### Minimum direct gaps of crystals of space group R3

9 crystals of space group R3 were calculated with LDA in FLEUR. The table gives their minimum direct gaps. The crystal structures had been relaxed with PBEsol before these calculations. The mean atomic mass is derived from the composition alone, not from the calculations.

```json
[
  {"crystal": "Os4Si3Ge", "mean atomic mass (u)": 114.7, "minimum direct gap (eV)": 0.5},
  {"crystal": "AlIn3O6", "mean atomic mass (u)": 46.7, "minimum direct gap (eV)": 1.8},
  {"crystal": "TiFe2PbO6", "mean atomic mass (u)": 46.3, "minimum direct gap (eV)": 0.6},
  {"crystal": "BaTiFe2O6", "mean atomic mass (u)": 39.3, "minimum direct gap (eV)": 0.6},
  {"crystal": "NaLiNb2O6", "mean atomic mass (u)": 31.2, "minimum direct gap (eV)": 3.2},
  {"crystal": "Sc3GaO6", "mean atomic mass (u)": 30.1, "minimum direct gap (eV)": 4.3},
  {"crystal": "Al3InO6", "mean atomic mass (u)": 29.2, "minimum direct gap (eV)": 3.7},
  {"crystal": "Al3GaO6", "mean atomic mass (u)": 24.7, "minimum direct gap (eV)": 4.9},
  {"crystal": "ScAl3O6", "mean atomic mass (u)": 22.2, "minimum direct gap (eV)": 5.2}
]
```

Where the minimum direct gap is larger, the mean atomic mass is usually lower. Compare AlIn3O6 with BaTiFe2O6: minimum direct gap 1.8 eV and 0.6 eV, mean atomic mass 46.7 u and 39.3 u. Here the larger minimum direct gap comes with the higher mean atomic mass. For the remaining entries the mean minimum direct gap is 1.8 eV, against 3.9 eV for the 4 that contain aluminium.